The following table gathers 8 crystals of space group P4/mmm that contain nitrogen, together with their formation energy and lattice parameter a as calculated at the optB88-vdW level in VASP.

| crystal | formation energy (eV/atom) | a (Å) |
|---|---|---|
| ZrHf3N4 | -1.9682 | 3.2149 |
| Hf3TiN4 | -1.9489 | 3.1677 |
| Hf3TaN4 | -1.7319 | 3.1855 |
| TiNbN2 | -1.4973 | 3.0847 |
| TaVN2 | -1.1351 | 3.0507 |
| TaNbN2 | -1.0452 | 3.1423 |
| TaCrN2 | -0.8927 | 3.0621 |
| TaWN2 | -0.4628 | 3.1078 |

There is a general tendency in the table for the formation energy to decrease as the lattice parameter a increases. Not every pair follows the trend. Compare TaWN2 and TaVN2: the lattice parameter a is 3.1078 Å for TaWN2 and 3.0507 Å for TaVN2, while the formation energy is -0.4628 eV/atom and -1.1351 eV/atom, so here the formation energy is higher for the crystal whose lattice parameter a is larger.